# Outward shift of the neighbours, defect formation energy and maximum shift of a host atom for barium vacancies: calculated values

Listed below are 10 barium vacancies with their outward shift of the neighbours, defect formation energy and maximum shift of a host atom. All values were calculated with SevenNet-0 in SevenNet.

```
crystal     crystal structure                                                                 defect  mean outward shift of neighbours (Å)  defect formation energy (eV)  max. shift of a host atom (Å)
BaGa6Ag                P4/mmm                                           Ba vacancy, cell of 31 atoms                                -0.050                          2.47                          0.078
BaTiO3                   P4mm                                           Ba vacancy, cell of 29 atoms                                 0.052                          8.14                          0.106
Ba2ZrTiO6               Fm-3m                                           Ba vacancy, cell of 29 atoms                                 0.054                          8.19                          0.084
Ba3ZrSnO7                I4mm                             Ba vacancy (site 1 of 3), cell of 23 atoms                                 0.057                          7.70                          0.132
Ba2YNbO6                Fm-3m                                           Ba vacancy, cell of 29 atoms                                 0.092                          8.02                          0.144
Ba3HfPb2O9             P4/mmm                             Ba vacancy (site 1 of 2), cell of 29 atoms                                 0.107                          8.18                          0.212
Ba2TiPbO6                P4mm                                           Ba vacancy, cell of 29 atoms                                 0.119                          7.88                          0.186
BaZrO3       cubic perovskite                                           Ba vacancy, cell of 34 atoms                                 0.125                          7.77                          0.150
BaCuF4                 Cmc2_1                                           Ba vacancy, cell of 23 atoms                                 0.159                          9.60                          0.389
BaO2                     Immm  Ba vacancy, −1.6% biaxial strain in the (100) plane, cell of 23 atoms                                 0.162                         -0.19                          0.301
```

The maximum shift of a host atom and the outward shift of the neighbours broadly rise together: the crystals with a larger maximum shift of a host atom mostly have a larger outward shift of the neighbours. This does not hold for the Ba vacancy in Ba3HfPb2O9 and the Ba vacancy in BaZrO3. The maximum shift of a host atom of the Ba vacancy in Ba3HfPb2O9 is larger (0.212 Å against 0.150 Å), but its outward shift of the neighbours is smaller, at 0.107 Å against 0.125 Å. The outward shift of the neighbours ranges from -0.050 Å for the Ba vacancy in BaGa6Ag to 0.162 Å for the Ba vacancy in BaO2. Only neutral defects were considered, and their energies were obtained for atoms exchanged with the pure elements.